We calculated the density and mean nearest-neighbour distance of 13 crystals that contain antimony with PBEsol, using VASP 6.6.1, and the results are given below. The mean atomic mass followed directly from the chemical formula.

| crystal | density (g/cm³) | mean atomic mass (u) | mean nearest-neighbour distance (Å) |
|---|---|---|---|
| RhSb3 (Im-3) | 7.869 | 117 | 2.61 |
| AlSb3P4 (P-4m2) | 4.235 | 65 | 2.54 |
| Zn3Pt3Sb2 (Pmm2) | 12.560 | 128 | 2.63 |
| LiCu2SbS4 (I-42m) | 4.044 | 48 | 2.31 |
| GaInSbAs (I-4m2) | 5.568 | 95 | 2.59 |
| Al3Ga3Sb2N4 (Cm) | 5.438 | 49 | 2.06 |
| InAu3BiSb (Cmmm) | 12.320 | 173 | 2.81 |
| CuSbSe2 (P3m1) | 5.692 | 86 | 2.47 |
| Al3Ga6In2SbP12 (C2) | 3.920 | 51 | 2.38 |
| Ga2SbP3 (P3m1) | 4.335 | 59 | 2.42 |
| Ba2SbAsO6 (P4/mmm) | 6.745 | 57 | 2.20 |
| Sc2NbVAl4Sb4 (C222) | 6.047 | 69 | 2.78 |
| Ba2NbSbO6 (P4/mmm) | 6.535 | 59 | 2.23 |

InAu3BiSb had the largest mean nearest-neighbour distance, 2.81 Å, and Al3Ga3Sb2N4 the smallest, 2.06 Å. On the whole, the mean atomic mass rose with the mean nearest-neighbour distance, though not in every case. This did not hold for LiCu2SbS4 and Ba2SbAsO6. LiCu2SbS4 had a larger mean nearest-neighbour distance (2.31 Å, against 2.20 Å for Ba2SbAsO6), and yet its mean atomic mass was lower: 48 u against 57 u.

Whether all of these crystals can be made was not settled by the calculations, and some are known only on paper.